**Mean nearest-neighbour distance and density in a set of crystals that contain tantalum**

For 17 crystals that contain tantalum, the mean nearest-neighbour distance and density given below were calculated with LDA using VASP 6.6.1.

```
crystal      structure  mean nearest-neighbour distance (Å)  density (g/cm³)
Ta3NbC4           R-3m                                2.209            13.09
TaGa            P4/mmm                                2.794            13.25
TaV2       cubic Laves                                2.615            10.99
TaPb2BiO6       P4/mmm                                2.210            10.21
TaVC2              P-6                                2.044            10.14
Ta3Si5C8           P-4                                1.920             7.00
TaAlOs2        Heusler                                2.662            16.81
Lu2TaN3O          Immm                                2.019            10.91
Ba2TaRuO6        Fm-3m                                2.153             8.51
Ta3CN2             R32                                2.216            15.09
Li2TaNbO6         C2/c                                1.969             5.59
TaNbW2Mo2         Amm2                                2.703            14.54
Ta3AlC2       P6_3/mmc                                2.280            12.76
TaNbNiMo3         Cmm2                                2.586            11.50
Li2TaNbO6          R-3                                1.956             6.19
TaIr2WO8          Cmm2                                1.951            11.04
ZrTa2C3         I4/mmm                                2.218            11.95
```

Of all entries, TaAlOs2 has the highest density (16.81 g/cm³) and Li2TaNbO6 (C2/c) has the lowest (5.59 g/cm³). The density and the mean nearest-neighbour distance tend to rise together: a higher density usually means a larger mean nearest-neighbour distance. The tendency does not hold for Ta3NbC4 and TaV2. Although Ta3NbC4 has the higher density, 13.09 g/cm³ compared with 10.99 g/cm³, its mean nearest-neighbour distance of 2.209 Å is smaller than the 2.615 Å of TaV2. With densities of 13.09 g/cm³ and 13.25 g/cm³, Ta3NbC4 and TaGa are almost equal in this respect. Their mean nearest-neighbour distances, 2.209 Å and 2.794 Å, are not. Not all of these crystals have been made, and calculations like these cannot show whether they can be.